# Calculated work function and density of states near the Fermi level of films that contain aluminium

The table lists the work function and density of states near the Fermi level of 13 films that contain aluminium, calculated with r2SCAN+SOC in the unnamed plane-wave code. Lattice parameters and atomic positions were fixed at the values from an r2SCAN relaxation.

```
crystal          crystal structure    film  work function (eV)  DOS within 0.2 eV of the Fermi level (states/eV per atom)
Zr3AlIn2(110)               P4/mmm   4.4 Å                 3.8                                                      1.879
Th2Al(101)                  I4/mcm  13.5 Å                 3.2                                                      1.079
Al2Pt(311)            antifluorite   3.6 Å                 4.3                                                      0.663
ThAlRh(10-10)                P-62m  12.3 Å                 2.9                                                      0.655
Al3Ru4Mo(100)               I4/mmm  10.6 Å                 4.9                                                      0.606
Al4CuRu(100)                  I422   5.9 Å                 4.1                                                      0.598
Hf2AlN(11-20)             P6_3/mmc   7.9 Å                 3.3                                                      0.515
TaAl5Rh4(110)               P4/mmm   8.3 Å                 4.7                                                      0.461
Ta2AlC(10-10)             P6_3/mmc  13.3 Å                 4.2                                                      0.416
Al3CuRu2(101)               P4/mmm  11.4 Å                 3.9                                                      0.399
LaAlSi2(11-20)               P-3m1   8.3 Å                 3.5                                                      0.369
Ti4AlRu5(101)               P4/mmm  11.9 Å                 3.6                                                      0.354
Al6Cu3Ir(11-20)               P3m1   8.3 Å                 4.7                                                      0.257
```

Knowing the density of states near the Fermi level of a crystal here says little about its work function. The density of states near the Fermi level of Al2Pt(311) (0.663 states/eV per atom) is close to that of ThAlRh(10-10) (0.655 states/eV per atom), yet their work function values differ clearly (4.3 eV and 2.9 eV).